### Calculated distance to the site's neighbours, density of states near the Fermi level and change in volume per atom for point defects in crystals that contain germanium

Below are distance to the site's neighbours, density of states near the Fermi level and change in volume per atom of 14 point defects in crystals that contain germanium. All values come from PBE calculations in VASP.

```
crystal,crystal structure,defect,mean distance to neighbours (Å),DOS within 0.4 eV of the Fermi level (states/eV per atom),change in volume (%)
Si4GeSnC4,P3m1,"P-doped, cell of 30 atoms",2.265,0.2,4.2
PdPt3Si3Ge,Pm,8.33% Al,2.648,0.3,0.2
Si2GeC,Pmn2_1,25% B,2.002,0.1,1.8
GeSn2C,R3m,14.3% P,2.575,0.2,-0.3
Pd4Si3Ge,Pm,"16.7% Sb, −3% biaxial strain in the (010) plane",2.749,0.3,4.2
Si2GeSn,R3m,"C-doped, cell of 28 atoms",2.160,0.1,-4.5
Si7Ge,R3,"Ga-doped, cell of 32 atoms",2.445,0.1,-0.2
Si9GeC2,P3m1,11.1% As,2.413,0.2,0.3
Si5Ge3C2,R3m,"Ga-doped, cell of 30 atoms",2.362,0.2,0.3
Si3GeC2,Cmc2_1,"N-doped, cell of 24 atoms",1.942,0.2,0.2
Si5GeSnC5,P3m1,5% B,2.050,0.1,0.7
Hf5Ge3,P6_3/mcm,16.7% Al,2.941,0.5,0.8
Si3Ge3Sn2,P3m1,8.33% Al,2.567,0.1,0.5
Pt4Si3Ge,Pm,"16.7% Bi, −3% biaxial strain in the (001) plane",3.019,0.4,14.2
```

Where the distance to the site's neighbours is larger, the density of states near the Fermi level is mostly higher as well. One exception is Ga-doped Si7Ge compared with N-doped Si3GeC2: its distance to the site's neighbours is larger (2.445 Å against 1.942 Å), but its density of states near the Fermi level is lower (0.1 states/eV per atom against 0.2 states/eV per atom). Of the crystals listed, Pt4Si3Ge with 16.7% Bi has the largest distance to the site's neighbours (3.019 Å) and N-doped Si3GeC2 the smallest distance to the site's neighbours (1.942 Å).